Calculations with PET-OMAD-S, run in UPET 0.3.1, supply the estimated Vickers hardness and elastic constant C44 of the 11 crystals that contain arsenic in the table.

<table>
<tr><th>crystal</th><th>structure</th><th>estimated Vickers hardness (GPa)</th><th>C44 (GPa)</th></tr>
<tr><td>Al4As2PN</td><td>R3m</td><td>4.5</td><td>34.2</td></tr>
<tr><td>Al5AsP4</td><td>I-4m2</td><td>6.2</td><td>53.9</td></tr>
<tr><td>Ga2InAs3</td><td>P3m1</td><td>4.6</td><td>26.5</td></tr>
<tr><td>In2SbAs</td><td>P3m1</td><td>3.0</td><td>17.9</td></tr>
<tr><td>AlGaIn2As4</td><td>P3m1</td><td>4.4</td><td>24.7</td></tr>
<tr><td>In3SbAsP</td><td>P3m1</td><td>3.4</td><td>20.1</td></tr>
<tr><td>Ga4AsN3</td><td>P-43m</td><td>10.2</td><td>88.6</td></tr>
<tr><td>Ga4As3P</td><td>P-43m</td><td>5.9</td><td>51.0</td></tr>
<tr><td>Ga4SbAs2P</td><td>I-42m</td><td>5.8</td><td>51.8</td></tr>
<tr><td>Al2Ga5As4P3</td><td>R3m</td><td>6.0</td><td>34.8</td></tr>
<tr><td>Al2AsP</td><td>F-43m</td><td>5.8</td><td>51.0</td></tr>
</table>

On the whole, the estimated Vickers hardness grows with the elastic constant C44: where the elastic constant C44 is higher, the estimated Vickers hardness is mostly higher too. Ga4SbAs2P and Al2Ga5As4P3 run against this trend: Ga4SbAs2P has the higher elastic constant C44 (51.8 GPa against 34.8 GPa), yet its estimated Vickers hardness is lower, 5.8 GPa against 6.0 GPa.